**Transverse speed of sound, minimum optical phonon frequency, minimum direct gap and elastic constant C33 for a set of crystals of three elements**

Calculations with PBEsol in the unnamed code gave the transverse speed of sound, minimum optical phonon frequency, minimum direct gap and elastic constant C33 of the 6 crystals of three elements in this table.

| crystal | structure | transverse speed of sound (km/s) | min. optical phonon at Γ (cm⁻¹) | minimum direct gap (eV) | C33 (GPa) |
|---|---|---|---|---|---|
| MgHfO3 | R3c | 3.53 | 155 | 5.13 | 256.95 |
| La4Y2O9 | R3 | 2.48 | 88 | 4.02 | 142.71 |
| Ba2MgS3 | P-3m1 | 2.34 | 67 | 2.32 | 88.99 |
| GaInS3 | R3c | 2.28 | 64 | 0.53 | 123.14 |
| BeCd4Se5 | I-4 | 1.89 | 51 | 0.95 | 74.41 |
| Cs4PdPt | R-3m | 0.98 | 28 | 0.97 | 17.18 |

Crystals with a higher minimum optical phonon frequency mostly have a larger minimum direct gap. GaInS3 and Cs4PdPt go against it. Although the minimum optical phonon frequency of GaInS3 (64 cm⁻¹) is higher than that of Cs4PdPt (28 cm⁻¹), its minimum direct gap (0.53 eV) is smaller than the 0.97 eV of Cs4PdPt. Of these, MgHfO3 has the largest minimum direct gap (5.13 eV) and GaInS3 the smallest minimum direct gap (0.53 eV).